We calculated the band gap, electron affinity and ionisation energy of 10 sheets that contain sulfur with rSCAN, using VASP 6.6.1. The results are collected in the table. All structures come from a preceding relaxation carried out with PBE+D3(BJ).

| crystal | form | band gap (eV) | electron affinity (eV) | ionisation energy (eV) |
|---|---|---|---|---|
| ZrSnS4 | 2 layers | 0.51 | 6.429 | 6.93 |
| Sn2Se3S | 2 layers | 0.99 | 5.361 | 6.35 |
| PtSnS4 | 3 layers | 1.09 | 5.250 | 6.34 |
| ZrS2 | single layer | 1.40 | 5.366 | 6.77 |
| Zr2Hf3S10 | single layer | 1.44 | 5.302 | 6.74 |
| MoS2 | parallel, S over S | 1.65 | 4.283 | 5.94 |
| GaInSeS | single layer | 1.77 | 4.405 | 6.17 |
| SnS2 | single layer | 1.88 | 5.259 | 7.13 |
| WS2 | single layer | 2.03 | 3.911 | 5.94 |
| GaS | single layer | 2.86 | 3.761 | 6.62 |

The band gap ranges from 0.51 eV for ZrSnS4 to 2.86 eV for GaS. There is a tendency for the electron affinity to be smaller when the band gap is larger.

One exception is Zr2Hf3S10. Its band gap is larger than that of PtSnS4 (1.44 eV against 1.09 eV), and still its electron affinity, at 5.302 eV, is larger than that of PtSnS4, at 5.250 eV. If we separate the 4 crystals that contain tin from the rest, their mean band gap is 1.12 eV, against 1.86 eV for the rest.